Crystals that contain silicon: transverse speeds of sound

We calculated the transverse speeds of sound of 19 crystals that contain silicon. The method was SevenNet-l3i5, and the program was SevenNet. The mean atomic mass is given for reference. It is obtained from the formula, not from the calculations.

```
crystal,transverse speed of sound (km/s),mean atomic mass (u)
NiPt4WMoSi5 (Pm),2.0,105
Ni2Pd2Si3Ge (Pm),2.2,61
SiGe5 (P2/m),2.6,65
ZrTaSiC (R3m),3.1,78
Ni3Si (Cu3Au type),3.2,51
TiNbW2Si4 (Pmm2),2.5,78
Ti6VSiC4 (P-6m2),4.1,35
Si2Te3S (C2),1.6,79
Si3Ge (P-4m2),3.8,39
Sr2CdSi2O7 (P-42_1m),2.6,38
Mg2ZnSiO5 (Cmme),4.1,25
RuSi (CsCl type),2.9,65
Ti2NiPtSi2 (Pmn2_1),2.9,68
TiTaMoSi6 (P2),3.2,55
Si7PbC8 (P3m1),4.8,31
LiNi2Si (P6_3/mmc),3.2,38
FeNiRu2Si8 (R3m),2.0,45
SiC3O8 (C2),5.1,16
ZrTi2NbSi8 (Cm),3.9,42
```

The transverse speed of sound of SiC3O8 is the highest in this set, at 5.1 km/s. At the other end, Si2Te3S has a transverse speed of sound of 1.6 km/s. Crystals with a higher transverse speed of sound tend to have a lower mean atomic mass. The trend is not strict. The trend does not hold for ZrTaSiC and FeNiRu2Si8. ZrTaSiC has a higher transverse speed of sound than FeNiRu2Si8 (3.1 km/s and 2.0 km/s). Its mean atomic mass of 78 u is still higher than the 45 u of FeNiRu2Si8. The tendency also fails for TiTaMoSi6 compared with Sr2CdSi2O7. The transverse speed of sound is 3.2 km/s for TiTaMoSi6 and 2.6 km/s for Sr2CdSi2O7, so TiTaMoSi6 has the higher transverse speed of sound. The mean atomic mass is 55 u for TiTaMoSi6 and 38 u for Sr2CdSi2O7, so that of TiTaMoSi6 is higher. The mean transverse speed of sound is 4.3 km/s for the 4 crystals that contain carbon. It is 2.8 km/s for all other crystals listed.